Here are the calculated work function and mean nearest-neighbour distance of 9 films that contain sulfur. Method: PBE, run in Quantum ESPRESSO 7.5.

| crystal | crystal structure | film | work function (eV) | mean nearest-neighbour distance (Å) |
|---|---|---|---|---|
| Hg3Te2S(110) | – | 14 Å, S at the surface | 5.250 | 2.72 |
| CuAsS(010) | Pnma | 3.8 Å | 4.989 | 2.23 |
| ZrCS(010) | C2/m | 3.6 Å | 4.697 | 2.02 |
| RuCS(100) | Pmn2_1 | 5.7 Å | 4.614 | 1.85 |
| Ti2FeS4(001) | C2/m | 15.8 Å | 4.542 | 2.38 |
| Pb6SeS5(100) | C2/m | 6.4 Å | 4.176 | 2.69 |
| ScSn2S3(001) | – | 8 Å, Sn at the surface | 3.503 | 2.67 |
| Zr2CS(11-20) | P6_3/mmc | 5.1 Å | 3.436 | 2.33 |
| ScS(001) | – | 8 Å, Sc at the surface | 2.884 | 2.51 |

The work function is largest for Hg3Te2S(110), with 5.250 eV, and smallest for ScS(001), with 2.884 eV. The mean nearest-neighbour distance and the work function show no clear relation in this table. Hg3Te2S(110) and Pb6SeS5(100) match closely in mean nearest-neighbour distance, at 2.72 Å and 2.69 Å. In work function they differ clearly, at 5.250 eV and 4.176 eV.